Below are the bulk modulus, volume per atom and Young's modulus of 13 crystals that contain ruthenium, each obtained from a MACE-MPA-0 calculation in MACE.

| crystal | structure | bulk modulus (GPa) | volume per atom (Å³) | Young's modulus (GPa) |
|---|---|---|---|---|
| Ta4CoRuMo2 | R-3m | 274.2 | 15.9 | 302 |
| Ti5Ru3 | P4/mmm | 189.2 | 15.0 | 218 |
| NbCoRuMo | Pmmm | 224.8 | 14.6 | 173 |
| PtIr2RuSi4 | Pm | 197.2 | 14.5 | 231 |
| Ni2PtRuSi2Ge2 | Pm | 161.9 | 14.2 | 166 |
| Al3CuRu | I4mm | 154.6 | 13.6 | 193 |
| CuRu3 | Pmm2 | 270.7 | 13.4 | 298 |
| NiRu3 | Cmc2_1 | 302.8 | 13.2 | 379 |
| Ca2HfRuO6 | C2/m | 165.6 | 12.5 | 170 |
| Ni3RuSiGe | Pmn2_1 | 193.6 | 12.0 | 155 |
| LiLaRu2O6 | Imm2 | 151.5 | 11.7 | 120 |
| Zr3RuN4 | I4/mmm | 226.7 | 11.6 | 250 |
| ZrRuMo4N6 | P3m1 | 312.7 | 10.3 | 359 |

In most cases, the bulk modulus is higher where the Young's modulus is higher. One case against the trend: for Al3CuRu the Young's modulus is 193 GPa and the bulk modulus is 154.6 GPa, for Ni3RuSiGe the Young's modulus is 155 GPa and the bulk modulus is 193.6 GPa. The higher Young's modulus here comes with the lower bulk modulus. Ti5Ru3 compared with NbCoRuMo is an exception too. Although the Young's modulus of Ti5Ru3 is higher (218 GPa against 173 GPa), its bulk modulus is lower: 189.2 GPa against 224.8 GPa. The highest bulk modulus belongs to ZrRuMo4N6, at 312.7 GPa. The lowest bulk modulus belongs to LiLaRu2O6, at 151.5 GPa. Averaged over the 3 crystals that contain molybdenum, the bulk modulus is 270.6 GPa. Averaged over the others, it is 201.4 GPa.